The table below covers 12 crystals that contain manganese and gives the mean nearest-neighbour distance and degree of spin polarisation near the Fermi level of each. TPSS calculations in VASP supply every value.

\begin{tabular}{lrrr}
\hline
crystal & structure & mean nearest-neighbour distance (Å) & degree of spin polarisation (\%) \\
\hline
MnFeCoPt & P4mm & 2.5089 & 51.21 \\
MnNiP & P-62m & 2.2491 & 56.83 \\
MnGaNi2 & I4/mmm & 2.5113 & 8.81 \\
MnNiPdPt & Pmmm & 2.6534 & 8.82 \\
Mn2CoNi & P4/mmm & 2.4748 & 54.91 \\
MnZn3 & Cu3Au type & 2.6514 & 29.43 \\
MnCo & CsCl type & 2.4485 & 81.49 \\
MnCoNiPt & Pmmm & 2.5758 & 8.01 \\
MnGaCo2 & Heusler & 2.4493 & 71.62 \\
MnO & wurtzite & 2.0651 & 97.28 \\
MnNi2Sn & Heusler & 2.5924 & 26.05 \\
MnPt3 & Cu3Au type & 2.7597 & 21.38 \\
\hline
\end{tabular}

The table's largest mean nearest-neighbour distance belongs to MnPt3 (2.7597 Å), its smallest to MnO (2.0651 Å). In most cases, a crystal whose mean nearest-neighbour distance is larger has a lower degree of spin polarisation near the Fermi level. MnZn3 and MnGaNi2 run against this tendency: MnZn3 has the larger mean nearest-neighbour distance (2.6514 Å against 2.5113 Å), yet its degree of spin polarisation near the Fermi level is higher (29.43 % against 8.81 %). MnFeCoPt and MnGaNi2 match closely in mean nearest-neighbour distance (2.5089 Å against 2.5113 Å) and still differ clearly in degree of spin polarisation near the Fermi level (51.21 % against 8.81 %).